Listed below are 6 crystals that contain carbon with their density and volume per atom, all calculated with WC using SIESTA.

| crystal | structure | density (g/cm³) | volume per atom (Å³) |
|---|---|---|---|
| ZrC | zinc blende | 5.30 | 16.182 |
| Hf6AlSiC4 | P-6m2 | 11.06 | 14.690 |
| Ti3AlC2 | P6_3/mmc | 4.29 | 12.557 |
| LiC | Immm | 1.37 | 11.503 |
| HfTiCN | C2/m | 9.60 | 10.913 |
| HfTi5C3N3 | Pm | 6.79 | 10.106 |

The density and the volume per atom appear unrelated across these crystals. Mean atomic mass divided by volume per atom gives the density. When the mass is in u and the volume in Å³, the density in g/cm³ is this quotient times 1.6605. Hf6AlSiC4 has the highest density in the set, 11.06 g/cm³, while LiC has the lowest density, 1.37 g/cm³.